# Crystals of space group Cmmm: maximum atomic spin moments

Listed are 8 crystals of space group Cmmm together with their maximum atomic spin moments. The values were calculated in VASP with PBE+rVV10L. The crystal structures had been relaxed with PBEsol before these calculations were performed. The column giving the mean atomic mass follows from the formula and therefore carries no computational uncertainty.

| crystal | mean atomic mass (u) | max. spin moment of an atom (μB) |
|---|---|---|
| TiTaO4 | 48.8 | 0.47 |
| TaFe | 118.4 | 1.66 |
| NbVO4 | 34.6 | 1.49 |
| TiVO4 | 27.1 | 0.93 |
| VFe | 53.4 | 1.53 |
| NbRuO4 | 43.0 | 0.43 |
| FeW | 119.8 | 1.94 |
| FeMo | 75.9 | 2.08 |

With 2.08 μB, FeMo shows the largest maximum atomic spin moment of the set, while NbRuO4, with 0.43 μB, shows the smallest. The mean atomic mass and the maximum atomic spin moment tend to increase together: where the mean atomic mass is higher, the maximum atomic spin moment is mostly larger too. An exception is TiTaO4 compared with NbVO4: its mean atomic mass is higher, 48.8 u against 34.6 u, yet its maximum atomic spin moment, 0.47 μB, is smaller than the 1.49 μB of NbVO4. A mean maximum atomic spin moment of 0.83 μB is found for the 4 entries that contain oxygen, compared with 1.80 μB for the rest of the table.